Elastic constant C12, density and elastic constant C33 for a set of crystals of four elements

The table lists elastic constant C12, density and elastic constant C33 for 15 crystals of four elements. All values were calculated with MACE-MPA-0 in MACE.

| crystal | structure | C12 (GPa) | density (g/cm³) | C33 (GPa) |
|---|---|---|---|---|
| Ba6GeTeN2 | P-6m2 | 15 | 5.300 | 43.1 |
| LaSc2S4Br | P4/mmm | 60 | 3.012 | 76.8 |
| Mg2ScCuS4 | I-42m | 51 | 2.654 | 76.8 |
| AlGa3In4P8 | P3m1 | 57 | 4.128 | 133.5 |
| TiCdSO2 | P4/mmm | 99 | 5.015 | 148.7 |
| Ba2TaSbO6 | P4/mmm | 62 | 7.154 | 167.4 |
| GaIn3Cd2O8 | R-3m | 105 | 6.598 | 207.0 |
| Ba2NbRuO6 | P4/mmm | 105 | 6.675 | 219.7 |
| HfTa2SiC2 | P-3m1 | 139 | 12.056 | 250.9 |
| ScGa4InN6 | P3m1 | 78 | 5.648 | 261.7 |
| Ba2HfTiO6 | P4/mmm | 92 | 7.070 | 290.4 |
| ScFeBC | P4mm | 124 | 4.754 | 298.0 |
| SrSbNO2 | I4/mcm | 73 | 6.202 | 335.8 |
| TaV2CN2 | P3m1 | 216 | 9.179 | 520.4 |
| CrWMo2N4 | P3m1 | 287 | 10.376 | 798.8 |

For CrWMo2N4 the elastic constant C12 is 287 GPa, the highest value here. For Ba6GeTeN2 it is 15 GPa, the lowest value. In most cases, the crystal with the higher elastic constant C33 also has the higher elastic constant C12. The tendency does not hold for SrSbNO2 and GaIn3Cd2O8. Here SrSbNO2 has the higher elastic constant C33, 335.8 GPa against 207.0 GPa, but a lower elastic constant C12, 73 GPa against 105 GPa. Splitting the table, the 3 crystals that contain carbon average 160 GPa in elastic constant C12. The others average 90 GPa.